The table lists 12 crystals of space group R-3 together with their band gaps, as calculated with LDA in FLEUR. The crystal structures were relaxed beforehand with PBEsol. The mean atomic mass in the table follows from the formula alone, so no calculation was needed for it.

```
crystal    band gap (eV)  mean atomic mass (u)
Y2PtSnO6           0.000                 58.76
Cu2IrReN6          0.000                 58.96
SiSn3O8            1.254                 42.68
TaNbAg2O6          1.364                 58.56
GaInO3             1.715                 46.51
Na2TaNbO6          2.292                 41.58
NaSbO3             2.724                 38.55
CaSnO3             2.990                 41.36
TiZnO3             3.018                 32.25
AlGaO3             4.025                 28.94
Li8ZrO6            4.938                 16.18
Al2O3              5.819                 20.39
```

On the whole, the band gap goes down as the mean atomic mass goes up, although some crystals may not fit the trend. A case that breaks the pattern is TaNbAg2O6 next to SiSn3O8. Its mean atomic mass is higher, 58.56 u compared with 42.68 u, and still its band gap is larger, 1.364 eV compared with 1.254 eV.